# Data for crystals that contain scandium: mean nearest-neighbour distance and minimum optical phonon frequency

I used VASP with optB86b-vdW to calculate the mean nearest-neighbour distance and minimum optical phonon frequency of 7 crystals that contain scandium. The table collects the results.

| crystal | structure | mean nearest-neighbour distance (Å) | min. optical phonon at Γ (cm⁻¹) |
|---|---|---|---|
| Sc2AlN3 | P-3m1 | 2.1633 | 184.8 |
| MgScSe2I | I-4m2 | 2.6639 | 35.3 |
| YScN2 | P4/mmm | 2.3486 | −143.5 |
| Sc2InN3 | P-3m1 | 2.2598 | 120.5 |
| ScB2 | P6/mmm | 2.0488 | 419.9 |
| Sc2AlN3 | I4/mmm | 2.0991 | 116.7 |
| ScInN2 | R-3m | 2.2743 | 134.0 |

Crystals with a higher minimum optical phonon frequency mostly have a smaller mean nearest-neighbour distance. One deviation concerns ScInN2 and Sc2AlN3 (I4/mmm): with 134.0 cm⁻¹ against 116.7 cm⁻¹, ScInN2 has the higher minimum optical phonon frequency, yet its mean nearest-neighbour distance, 2.2743 Å, is larger than the 2.0991 Å of Sc2AlN3 (I4/mmm). Of the crystals listed, ScB2 has the highest minimum optical phonon frequency (419.9 cm⁻¹) and YScN2 the lowest minimum optical phonon frequency (−143.5 cm⁻¹).

I list imaginary phonon frequencies as negative numbers in this table. Wherever one appears, the structure is not stable in the form given.